# Computed volume per atom, maximum zone-centre phonon frequency without LO shift and minimum optical phonon frequency for crystals with the Heusler structure

This table holds volume per atom, maximum zone-centre phonon frequency without LO shift and minimum optical phonon frequency for 6 crystals with the Heusler structure. The calculations used PBE as implemented in VASP 6.6.1.

\begin{tabular}{lrrr}
\hline
crystal & volume per atom (Å³) & max. phonon at Γ, no LO shift (cm⁻¹) & min. optical phonon at Γ (cm⁻¹) \\
\hline
InAuSn2 & 24.87 & 91.23 & 39 \\
ScRuGe2 & 16.12 & 228.02 & 87 \\
LiGa2Pd & 14.84 & 332.19 & 133 \\
LiGa2Pt & 14.75 & 327.86 & 124 \\
TiZn2Pt & 14.73 & 245.75 & 109 \\
LiGa2Ni & 13.01 & 401.73 & 158 \\
\hline
\end{tabular}

Where the minimum optical phonon frequency is higher, the volume per atom is usually smaller. LiGa2Pd is an exception. Its minimum optical phonon frequency is higher than that of TiZn2Pt (133 cm⁻¹ against 109 cm⁻¹), but its volume per atom is larger (14.84 Å³ against 14.73 Å³). The largest volume per atom is found for InAuSn2 (24.87 Å³), the smallest volume per atom for LiGa2Ni (13.01 Å³). The densities here are likely slightly too low. PBE usually gives volumes slightly larger than measured.